**Calculated ionisation energy, minimum direct gap and electron affinity for films with (110) faces**

The table below covers 10 films with (110) faces. Its columns give the ionisation energy, minimum direct gap and electron affinity. None of these values was measured. They come from HSE06 calculations in VASP. We did not relax the structures with the same method. That step was done with r2SCAN.

<table>
<tr><th>crystal</th><th>crystal structure</th><th>film</th><th>ionisation energy (eV)</th><th>minimum direct gap (eV)</th><th>electron affinity (eV)</th></tr>
<tr><td>SrCaPCl(110)</td><td>P4/mmm</td><td>9.1 Å</td><td>3.794</td><td>1.645</td><td>2.15</td></tr>
<tr><td>ScAlN2(110)</td><td>P4/mmm</td><td>15.0 Å</td><td>4.247</td><td>2.274</td><td>1.97</td></tr>
<tr><td>TiRhAs(110)</td><td>half-Heusler</td><td>10.3 Å</td><td>4.340</td><td>0.546</td><td>3.79</td></tr>
<tr><td>TlCuSe2(110)</td><td>I-42d</td><td>4.1 Å</td><td>5.391</td><td>0.923</td><td>4.47</td></tr>
<tr><td>MgZnO2(110)</td><td>P4/mmm</td><td>8.5 Å</td><td>5.475</td><td>4.286</td><td>2.60</td></tr>
<tr><td>HgCdTe2(110)</td><td>Pmc2_1</td><td>8.0 Å</td><td>5.575</td><td>1.685</td><td>3.89</td></tr>
<tr><td>CuI(110)</td><td>zinc blende</td><td>8.4 Å</td><td>5.610</td><td>3.047</td><td>2.56</td></tr>
<tr><td>InCuSe2(110)</td><td>I-42d</td><td>8.2 Å</td><td>5.688</td><td>1.586</td><td>4.10</td></tr>
<tr><td>InN(110)</td><td>zinc blende</td><td>14.1 Å</td><td>5.751</td><td>0.912</td><td>4.84</td></tr>
<tr><td>GeO2(110)</td><td>rutile</td><td>15.6 Å</td><td>9.017</td><td>3.397</td><td>5.66</td></tr>
</table>

There is no clear link between the electron affinity and the minimum direct gap here. The minimum direct gap spans a range from 0.546 eV for TiRhAs(110) to 4.286 eV for MgZnO2(110).